# Sheets that contain sulfur: interlayer binding energy and layer spacing

The following table contains interlayer binding energy and layer spacing for 9 sheets that contain sulfur. The values were calculated with MACE 0.3.16 at the MACE-MPA-0+D3(BJ) level.

```
crystal,form,binding energy of the two layers (J/m²),layer spacing (Å)
WTeS,"turned 180°, S over a hollow",0.7400,6.4291
MoS2,"turned 180°, S over a hollow",0.5726,6.1460
SnS2,"turned 180°, S over a deeper S",0.3915,5.6408
WS2,"turned 180°, S over S",0.3327,6.6434
InS,"parallel, S over a hollow",0.3123,8.2744
ZrS2,"parallel, S over S",0.2952,6.0865
BiSbTe2S,"turned 180°, Te over Te",0.2460,10.7601
GaInS2,"parallel, S over S",0.2069,8.4849
SiSnCS,"parallel, Sn over S",0.2040,8.3632
```

Among the crystals listed, BiSbTe2S has the largest layer spacing, at 10.7601 Å, and SnS2 the smallest, at 5.6408 Å. Where the layer spacing is larger, the interlayer binding energy is, as a rule, lower. This tendency is not followed by WTeS and SnS2. Although WTeS has the larger layer spacing (6.4291 Å against 5.6408 Å), its interlayer binding energy is higher (0.7400 J/m² against 0.3915 J/m²).